For 12 point defects in crystals that contain titanium, the maximum gap near the Fermi level and maximum atomic spin moment were calculated with PBE+U using SIESTA 5.4.2. The results are given in the table. All crystal structures were relaxed beforehand with PBEsol.

| crystal | crystal structure | defect | max. gap near the Fermi level (eV) | max. spin moment of an atom (μB) |
|---|---|---|---|---|
| BaSrTi2O6 | I4mm | N-doped, cell of 30 atoms | 1.3 | 0.63 |
| HfTi3O8 | C222 | N-doped, cell of 36 atoms | 1.4 | 0.66 |
| TiNi4GeO8 | F-43m | 12.5% N | 1.4 | 1.67 |
| TiO2 | P4_2/mnm | N-doped, cell of 24 atoms | 1.5 | 0.64 |
| LuScTi2O7 | C2 | 25% V | 1.7 | 0.91 |
| MgTi2P2O10 | P2_1/c | P vacancy, cell of 29 atoms | 1.8 | 0.45 |
| BaTiB2O6 | R-3 | Sb-doped, cell of 40 atoms | 2.0 | 0.27 |
| ZrHfTi2O8 | Pm | Ti vacancy (site 1 of 2), cell of 23 atoms | 2.4 | 0.97 |
| BaTiO3 | P4mm | Ti vacancy, cell of 39 atoms | 2.5 | 0.53 |
| HfTiO4 | P2_12_12 | Ti vacancy, cell of 23 atoms | 2.5 | 0.67 |
| TiZnO3 | R3c | 25% Al | 2.7 | 0.63 |
| TiSi2O6 | C222 | Ta-doped, cell of 36 atoms | 3.4 | 0.80 |

TiNi4GeO8 with 12.5% N has the largest maximum atomic spin moment of all entries, 1.67 μB, while Sb-doped BaTiB2O6 has the smallest maximum atomic spin moment, 0.27 μB. The data give no indication of a systematic dependence of the maximum gap near the Fermi level on the maximum atomic spin moment. The 3 crystals that contain barium have a mean maximum atomic spin moment of 0.48 μB, compared with 0.82 μB for the others.